# Crystals of four elements: calculated effective electron mass and volume per atom

Here we compare 20 crystals of four elements in terms of their effective electron mass and volume per atom. The values were computed with r2SCAN, using VASP.

```
crystal,structure,electron mass (mₑ),volume per atom (Å³)
MgVSbO6,Cm,3.4,11.623
HfTi2Pb3O9,P-3m1,0.7,12.868
Tl6SiGeF14,Cmmm,0.5,16.738
Zn2Hg2PbS5,Imm2,0.5,24.391
Ga4InAg3S8,P4/m,0.5,21.086
LaYAl2O6,Imm2,0.8,10.536
LaGaAu2O4,C2/m,0.3,15.621
Rb2InAgCl6,Fm-3m,0.3,28.174
Cd5TeSeS3,Imm2,0.1,27.914
Rb2LiSbI6,Fm-3m,0.4,42.303
AlGa2SbAs2,I-4m2,0.1,24.763
Ba3HfTi2O9,Amm2,1.0,13.579
SiGe7Sn2C10,C2,0.3,12.533
La2LuAlO6,P4/mmm,0.6,13.026
CaMgNCl,I-4m2,0.3,17.131
CuCNO,P6_3mc,0.6,12.156
TiMnIrGe,F-43m,0.6,13.332
Lu2YSc3O9,P3m1,1.4,12.068
ZrTiPb2O6,Amm2,0.9,13.684
Be2GeSnP4,I-4,0.4,18.665
```

Of the crystals in the table, Rb2LiSbI6 has the largest volume per atom, at 42.303 Å³, and LaYAl2O6 the smallest, at 10.536 Å³. The volume per atom and the effective electron mass broadly run against each other: where the volume per atom is larger, the effective electron mass is usually smaller. Compare Tl6SiGeF14 with SiGe7Sn2C10. Although Tl6SiGeF14 has the larger volume per atom (16.738 Å³ versus 12.533 Å³), its effective electron mass of 0.5 mₑ is larger than that of SiGe7Sn2C10, which is 0.3 mₑ. The 9 crystals that contain oxygen have a mean volume per atom of 12.796 Å³, the others one of 22.457 Å³.